Each row of the table is one of 10 crystals that contain silicon, and the columns give its mean nearest-neighbour distance, density and formation energy. The numbers were calculated in SIESTA with optB88-vdW.

```
crystal             mean nearest-neighbour distance (Å)  density (g/cm³)  formation energy (eV/atom)
ZrMoSi4 (Cmme)                                     2.65            5.334                       -0.27
Ti3MoSi8 (P2/m)                                    2.64            4.439                       -0.29
ScNbSi2 (Pmn2_1)                                   2.56            4.802                       -0.68
Si5Ge7 (C2)                                        2.43            3.934                        0.02
Si3Ge (Fmm2)                                       2.40            2.842                        0.13
Ni3RuSi8 (Pm-3m)                                   2.39            4.901                       -0.27
Ni3PdPt2Si6 (P4mm)                                 2.38            8.541                       -0.38
Ni2SiGe (P2_1/m)                                   2.33            6.856                       -0.32
Ca2SiGeN4 (I-4)                                    1.96            3.829                       -1.28
Si3Ge3N8 (Imm2)                                    1.89            5.157                       -0.64
```

The formation energy and the density do not follow each other in any clear way here. The mean density is 6.766 g/cm³ among the 3 crystals that contain nickel and 4.334 g/cm³ among the others.